Crystals of three elements: calculated band gap and maximum atomic spin moment

Using mBJ as implemented in VASP 6.6.1, we computed the band gap and maximum atomic spin moment of 11 crystals of three elements. The table below summarizes these values. The calculations start from structures that had already been relaxed with PBE. The mean atomic mass in the table is not a calculated result, but follows directly from the chemical formula.

```
crystal	structure	mean atomic mass (u)	band gap (eV)	max. spin moment of an atom (μB)
KFeTe2	C2/c	87.54	0.6	3.26
K2MnTe2	Ibam	77.67	1.6	4.34
MgNiO2	P3m1	28.75	4.1	1.79
Cr3FeO6	R3	30.78	2.0	4.11
MnCdTe2	P3m1	105.64	1.0	4.41
VAl3O6	R3	22.79	3.2	1.76
Fe3PO7	R3m	28.23	2.2	4.18
MgMn2Se3	Cmcm	61.85	1.4	4.29
NaCrSe2	C2/m	58.23	1.7	2.76
LiCrO2	C2/m	22.73	3.3	2.71
MnPbO4	Cmmm	54.36	0.4	2.59
```

The maximum atomic spin moment and the mean atomic mass largely move together, so a larger maximum atomic spin moment mostly comes with a higher mean atomic mass. Compare Fe3PO7 with NaCrSe2. The maximum atomic spin moment is larger for Fe3PO7 (4.18 μB against 2.76 μB), but the mean atomic mass of Fe3PO7 is lower (28.23 u against 58.23 u). NaCrSe2 and LiCrO2 have nearly the same maximum atomic spin moment (2.76 μB and 2.71 μB), but their mean atomic mass differs clearly, at 58.23 u and 22.73 u. For the 3 crystals that contain tellurium, the mean maximum atomic spin moment comes to 4.00 μB, against 3.02 μB for all others. The values of the maximum atomic spin moment span from 1.76 μB, found for VAl3O6, to 4.41 μB, found for MnCdTe2.